### Substitution energy, change in volume per atom and distance to the site's neighbours of point defects in crystals that contain copper

We ran r2SCAN+SOC calculations in the unnamed plane-wave code for 8 point defects in crystals that contain copper. The table shows the resulting substitution energy, change in volume per atom and distance to the site's neighbours.

| crystal | crystal structure | defect | substitution energy (eV) | change in volume (%) | mean distance to neighbours (Å) |
|---|---|---|---|---|---|
| SrCuO2 | P4/mmm | Ga-doped, cell of 32 atoms | -1.757 | 0.8 | 1.92 |
| Cu2S | Cmcm | As-doped, cell of 24 atoms | 1.168 | 0.7 | 2.32 |
| CuPd | CsCl type | Au-doped, cell of 32 atoms | -0.195 | 0.5 | 2.61 |
| Cu3Pd | Cu3Au type | Au-doped, cell of 32 atoms | 0.052 | 0.5 | 2.62 |
| CuSn | NiAs type | Ga-doped, cell of 32 atoms | 0.002 | -1.2 | 2.62 |
| CuAu | P4/mmm | Pt-doped, cell of 32 atoms | -0.272 | -0.5 | 2.71 |
| KCuH3 | I4/mcm | Rb-doped, cell of 40 atoms | 0.165 | 1.8 | 2.90 |
| Cu2HgSnTe4 | I-42m | Na-doped, cell of 32 atoms | -0.938 | 0.5 | 2.93 |

Of all entries, As-doped Cu2S has the highest substitution energy, 1.168 eV. Ga-doped SrCuO2 has the lowest one, -1.757 eV. The table shows no clear link between change in volume per atom and substitution energy.

Defect energies are given for atoms exchanged with the pure elements. The defects themselves are neutral.